### Crystals of space group P6_3/mmc that contain tin compared by densities of states near the Fermi level

The densities of states near the Fermi level of 18 crystals of space group P6_3/mmc that contain tin were calculated with CP2K 2026.2 at the PBE level and are collected in the table. Unlike the other columns, the mean atomic mass comes straight from the formula rather than from the calculations.

| crystal | mean atomic mass (u) | DOS within 0.2 eV of the Fermi level (states/eV per atom) |
|---|---|---|
| Ta3Sn | 165.39 | 1.065 |
| La2Sn | 132.18 | 1.648 |
| LiPt2Sn | 128.95 | 0.414 |
| Sn | 118.71 | 0.050 |
| LiAuSn | 107.54 | 0.274 |
| Nb3Sn | 99.36 | 1.232 |
| TaSnS2 | 90.94 | 0.365 |
| NaAgSn | 83.19 | 0.385 |
| Nb2SnC | 79.13 | 0.433 |
| Cu3Sn | 77.34 | 0.275 |
| TiCoSn | 75.17 | 0.892 |
| Fe3Sn | 71.56 | 0.607 |
| NaZnSn | 69.03 | 0.326 |
| NaCuSn | 68.42 | 0.363 |
| V3Sn | 67.88 | 1.333 |
| Ti3Sn | 65.58 | 1.112 |
| LaNiSnH2 | 63.67 | 0.369 |
| Ti2SnC | 56.61 | 0.469 |

Of these crystals, La2Sn has the highest density of states near the Fermi level, at 1.648 states/eV per atom, whilst Sn has the lowest density of states near the Fermi level, at 0.050 states/eV per atom. Across these crystals, the density of states near the Fermi level shows no clear trend with the mean atomic mass. For NaCuSn and V3Sn the mean atomic mass is almost equal (68.42 u, 67.88 u), whereas the density of states near the Fermi level is 0.363 states/eV per atom for one and 1.333 states/eV per atom for the other. The density of states near the Fermi level decreases step by step along V3Sn 1.333 states/eV per atom, Nb3Sn 1.232 states/eV per atom, Ta3Sn 1.065 states/eV per atom, in which only one element changes down its group.